**Calculated transverse speed of sound, estimated Vickers hardness, band gap and longitudinal speed of sound of crystals that contain gallium**

For 8 crystals that contain gallium, I calculated the transverse speed of sound, estimated Vickers hardness, band gap and longitudinal speed of sound with PBEsol, using the unnamed plane-wave code. The values are collected below.

| crystal | transverse speed of sound (km/s) | estimated Vickers hardness (GPa) | band gap (eV) | longitudinal speed of sound (km/s) |
|---|---|---|---|---|
| GaIn2Sb3 (Imm2) | 2.0 | 3.50 | 0.00 | 3.7 |
| AlGa2InSb4 (Pmm2) | 2.3 | 4.12 | 0.15 | 4.0 |
| GaIn3AsP3 (Pm) | 2.6 | 5.12 | 0.23 | 4.8 |
| Ga5SbAsP3 (R3m) | 2.9 | 6.24 | 0.00 | 5.1 |
| AlGa2As2N (P3m1) | 2.8 | 5.84 | 0.00 | 5.3 |
| AlGa5As2P4 (P3m1) | 3.3 | 7.02 | 0.38 | 5.7 |
| Al3GaIn2N6 (P3m1) | 4.0 | 12.63 | 0.76 | 7.3 |
| Al6GaBP8 (F-43m) | 4.4 | 7.82 | 1.02 | 7.8 |

Of the crystals listed, 3 contain antimony. Their mean band gap is 0.05 eV, while the others have a mean of 0.48 eV. On the whole, the band gap follows the transverse speed of sound: where the transverse speed of sound is higher, the band gap is usually larger too. One departure from the trend: Ga5SbAsP3 has a higher transverse speed of sound than AlGa2InSb4 (2.9 km/s versus 2.3 km/s), while its band gap is smaller (0.00 eV versus 0.15 eV).